Density and mean nearest-neighbour distance for a set of crystals of two elements

This section reports density and mean nearest-neighbour distance of 7 crystals of two elements, computed with MACE-MPA-0 in MACE 0.3.16. Unlike the other columns, the mean atomic mass is obtained from the formula and not computed.

```
crystal  structure  density (g/cm³)  mean nearest-neighbour distance (Å)  mean atomic mass (u)
Zr2N        rutile            6.691                               2.2721                 65.48
NbGe2       I4/mmm            7.893                               2.7896                 79.39
InBi          Immm            8.783                               3.1725                161.90
HfAl          Pmma            9.201                               2.9106                102.74
B2O3        Cmc2_1            3.049                               1.4316                 13.92
ScNi5       P6/mmm            7.242                               2.4520                 56.40
Pt5Mo           Cm           18.963                               2.7462                178.56
```

The density and the mean atomic mass broadly rise together: a higher density usually comes with a higher mean atomic mass. A counterexample is HfAl against InBi: its density is higher (9.201 g/cm³ against 8.783 g/cm³), but its mean atomic mass of 102.74 u is lower than the 161.90 u of InBi.

InBi has heavier atoms than HfAl and is still less dense. The larger volume per atom explains this: 30.61 Å³ against 18.54 Å³, with density equal to mean atomic mass divided by volume per atom. Pt5Mo has the highest density in this set (18.963 g/cm³). The lowest value is that of B2O3 (3.049 g/cm³).